Comparing mean nearest-neighbour distance and degree of spin polarisation near the Fermi level among crystals that contain vanadium

The table below lists the calculated mean nearest-neighbour distance and degree of spin polarisation near the Fermi level of 14 crystals that contain vanadium, obtained with LDA in SIESTA 5.4.2.

| crystal | structure | mean nearest-neighbour distance (Å) | degree of spin polarisation (%) |
|---|---|---|---|
| Li4VO4 | I-4 | 1.81 | 92.99 |
| VWO5 | Amm2 | 1.85 | 62.57 |
| NbVO4 | Cmmm | 1.95 | 75.39 |
| TaVO4 | Cmmm | 1.96 | 86.36 |
| VSnO2 | R-3m | 2.09 | 89.48 |
| VSe2 | rutile | 2.41 | 8.25 |
| V3Se4 | C2/m | 2.46 | 12.26 |
| VPt2Se6 | P-3m1 | 2.50 | 68.76 |
| VSnSe2S2 | P3m1 | 2.51 | 71.40 |
| VPt2Te2Se4 | C2/m | 2.54 | 62.91 |
| VMnBi2Br2 | Pm | 2.59 | 5.44 |
| V3Te4 | C2/m | 2.65 | 10.52 |
| VTe2 | CdI2 type | 2.67 | 0.35 |
| VPt2Te6 | C2/m | 2.68 | 55.38 |

- Broadly, crystals with a larger mean nearest-neighbour distance tend to have a lower degree of spin polarisation near the Fermi level.
- Still, there are departures from the trend, such as VPt2Te2Se4 and VSe2. Here VPt2Te2Se4 has the larger mean nearest-neighbour distance, at 2.54 Å against 2.41 Å, while its degree of spin polarisation near the Fermi level is higher, at 62.91 % against 8.25 %.
- With a mean nearest-neighbour distance of 2.67 Å for VTe2 and 2.68 Å for VPt2Te6, the two are almost alike in this respect, but their degree of spin polarisation near the Fermi level is quite different: 0.35 % against 55.38 %.
- At one end of the range sits Li4VO4, with a degree of spin polarisation near the Fermi level of 92.99 %. At the other end is VTe2, with 0.35 %.
- The mean degree of spin polarisation near the Fermi level is 81.36 % among the 5 crystals that contain oxygen and 32.81 % among the rest.